# Computed density of states near the Fermi level and mean nearest-neighbour distance for films that contain yttrium

Calculated density of states near the Fermi level and mean nearest-neighbour distance for 12 films that contain yttrium follow. Method: r2SCAN, program: unnamed code.

| crystal | crystal structure | film | DOS within 0.2 eV of the Fermi level (states/eV per atom) | mean nearest-neighbour distance (Å) |
|---|---|---|---|---|
| YScPb(100) | I4/mmm | 4.5 Å | 1.49 | 3.0392 |
| YCu2(100) | Imma | 4.2 Å | 0.86 | 2.5559 |
| Y2AlRe2Sb(010) | Amm2 | 4.2 Å | 0.75 | 2.6755 |
| Y4Ni3Si(001) | – | 11 Å, Si at the surface | 0.75 | 2.5993 |
| Y2Sc2Si3(11-20) | P-6m2 | 7.1 Å | 0.74 | 2.6623 |
| YRh2Ge2(100) | I4/mmm | 4.1 Å | 0.72 | 2.4672 |
| YTaC2(10-10) | R-3m | 5.6 Å | 0.48 | 2.0983 |
| YIr2Si2(100) | I4/mmm | 10.0 Å | 0.46 | 2.4920 |
| Y2CO(10-10) | R-3m | 5.0 Å | 0.34 | 2.2299 |
| Y2BiO2(101) | I4/mmm | 3.7 Å | 0.34 | 2.3428 |
| YCu2Si2(100) | I4/mmm | 3.9 Å | 0.33 | 2.4511 |
| La3Y2C10(110) | – | 14 Å, Y at the surface | 0.31 | 1.7256 |

As a rule, the density of states near the Fermi level is higher in crystals whose mean nearest-neighbour distance is larger. An exception: YCu2Si2(100) has a larger mean nearest-neighbour distance than YTaC2(10-10) (2.4511 Å, 2.0983 Å), while its density of states near the Fermi level of 0.33 states/eV per atom is lower than the 0.48 states/eV per atom of YTaC2(10-10). YScPb(100) has the highest density of states near the Fermi level, 1.49 states/eV per atom. La3Y2C10(110) has the lowest, 0.31 states/eV per atom.